Computed band gap, mean nearest-neighbour distance and density of crystals that contain tellurium

Below are the band gap, mean nearest-neighbour distance and density of 12 crystals that contain tellurium. All values come from PBE calculations run in VASP. Measured band gaps are usually larger than those calculated with PBE.

| crystal | structure | band gap (eV) | mean nearest-neighbour distance (Å) | density (g/cm³) |
|---|---|---|---|---|
| Cd2TeO | P3m1 | 0.000 | 2.3907 | 6.02 |
| NiPd5Te6 | P-3m1 | 0.000 | 2.7724 | 8.74 |
| BiSbTe2O2 | Cmmm | 0.000 | 2.4756 | 6.98 |
| SnPb4Te2Se3 | Cm | 0.413 | 3.1095 | 7.55 |
| ZnSnTeSe | P3m1 | 0.425 | 2.6741 | 4.75 |
| TeSe3O12 | P-1 | 0.695 | 1.8409 | 5.28 |
| Cd3Pb2TeSe4 | Cm | 1.071 | 2.7469 | 5.73 |
| Zn3BeTe4 | Cm | 1.583 | 2.5578 | 5.36 |
| Mg4TeS3 | Amm2 | 1.610 | 2.5094 | 2.60 |
| K6ZnTe4 | P6_3mc | 1.616 | 3.1789 | 3.04 |
| Be2TeSe | P-4m2 | 1.889 | 2.3216 | 4.66 |
| Na2TeO3 | Pma2 | 2.630 | 2.0471 | 3.68 |

There is an inverse tendency: where the density is higher, the band gap is usually smaller. SnPb4Te2Se3 is an exception to this: its density is higher than that of Cd2TeO (7.55 g/cm³ against 6.02 g/cm³), yet its band gap is larger (0.413 eV against 0.000 eV). The comparison of Cd3Pb2TeSe4 with ZnSnTeSe gives another exception. Although Cd3Pb2TeSe4 has a higher density (5.73 g/cm³ versus 4.75 g/cm³), its band gap is larger: 1.071 eV against 0.425 eV for ZnSnTeSe.